### Crystals that contain titanium compared by maximum zone-centre phonon frequency without LO shift, transverse speed of sound and minimum optical phonon frequency

For 7 crystals that contain titanium, maximum zone-centre phonon frequency without LO shift, transverse speed of sound and minimum optical phonon frequency were computed using PBE in Quantum ESPRESSO 7.5, and the results are collected below.

| crystal | max. phonon at Γ, no LO shift (cm⁻¹) | transverse speed of sound (km/s) | min. optical phonon at Γ (cm⁻¹) |
|---|---|---|---|
| TiMo2 (I4/mmm) | 258.77 | 3.2 | 217.07 |
| Ti2N2O (Cc) | 805.47 | 4.6 | 171.63 |
| TiTaRu2 (Heusler) | 212.83 | 2.5 | 160.35 |
| BaTiSO2 (Pm) | 754.01 | 2.5 | 94.61 |
| Mg2ZrTiS6 (R3) | 347.61 | 3.2 | 90.46 |
| YTiO3 (cubic perovskite) | 669.99 | 3.3 | -119.50 |
| Sc2Ti2O7 (Fd-3m) | 796.97 | 4.8 | -149.96 |

Averaged over the 4 crystals that contain oxygen, the transverse speed of sound is 3.8 km/s, against 3.0 km/s for the rest. Sorting by transverse speed of sound puts the crystals roughly, but not strictly, in order of rising maximum zone-centre phonon frequency without LO shift. Not every pair fits. TiMo2 has 3.2 km/s for the transverse speed of sound and BaTiSO2 has 2.5 km/s, but the maximum zone-centre phonon frequency without LO shift of TiMo2 (258.77 cm⁻¹) is lower than that of BaTiSO2 (754.01 cm⁻¹).

For the phonon table: imaginary frequencies are given as negative numbers. If one is present, this form of the structure is not stable.